**Calculated band gap, electron affinity, mean nearest-neighbour distance and ionisation energy of single layers**

The table below lists the band gap, electron affinity, mean nearest-neighbour distance and ionisation energy of 11 single layers, all calculated with revPBE+D3(BJ) in VASP.

```
crystal    band gap (eV)  electron affinity (eV)  mean nearest-neighbour distance (Å)  ionisation energy (eV)
BN                   4.6                   1.093                               1.4515                     5.7
AlB2N3               3.8                   1.512                               1.5244                     5.3
Al2BN3               3.3                   1.941                               1.5844                     5.2
Si2CO2               2.8                   4.309                               1.7194                     7.1
AlN                  3.0                   2.249                               1.8045                     5.2
GaSe                 2.2                   3.583                               2.4598                     5.8
Sb2PICl2             1.0                   3.844                               2.6556                     4.9
Bi2PICl2             1.2                   3.755                               2.7441                     5.0
Sb2TeSe2             0.9                   4.343                               2.8622                     5.3
BiSbTeSe2            1.0                   4.433                               2.8906                     5.4
PbI2                 2.7                   3.521                               3.2432                     6.2
```

The band gap is largest for BN, at 4.6 eV, and smallest for Sb2TeSe2, at 0.9 eV. As a rule of thumb, a larger electron affinity goes with a smaller band gap in this table, with some exceptions. Si2CO2 and GaSe go against this. Although Si2CO2 has the larger electron affinity of the two (4.309 eV and 3.583 eV), its band gap of 2.8 eV is larger than the 2.2 eV of GaSe. Splitting the table in two, we find a mean band gap of 3.9 eV for the 3 crystals that contain boron and of 1.9 eV for the rest.